The values in this table were calculated, not taken from elsewhere: distance to the site's neighbours, change in volume per atom and substitution energy for 6 zinc-doped crystals, from PBEsol runs in the unnamed plane-wave code.

```
crystal  crystal structure                      defect  mean distance to neighbours (Å)  change in volume (%)  substitution energy (eV)
TiO2              I4_1/amd  Zn-doped, cell of 30 atoms                            2.041                   0.9                       9.3
CoAg                  R-3m  Zn-doped, cell of 32 atoms                            2.741                   0.7                      −1.1
WSi2                I4/mmm  Zn-doped, cell of 48 atoms                            2.625                   0.2                       1.0
MoN               P6_3/mmc  Zn-doped, cell of 32 atoms                            2.237                   0.1                       1.6
ZrO2                P2_1/c  Zn-doped, cell of 24 atoms                            2.196                  −0.1                      10.5
InAgS2               I-42d  Zn-doped, cell of 32 atoms                            2.327                  −2.0                       0.5
```

The smallest change in volume per atom belonged to Zn-doped InAgS2 (−2.0 %) and the largest change in volume per atom to Zn-doped TiO2 (0.9 %). The substitution energy did not follow the change in volume per atom in any clear way here.

These were neutral defects, and the energies assumed atoms exchanged with the pure elements.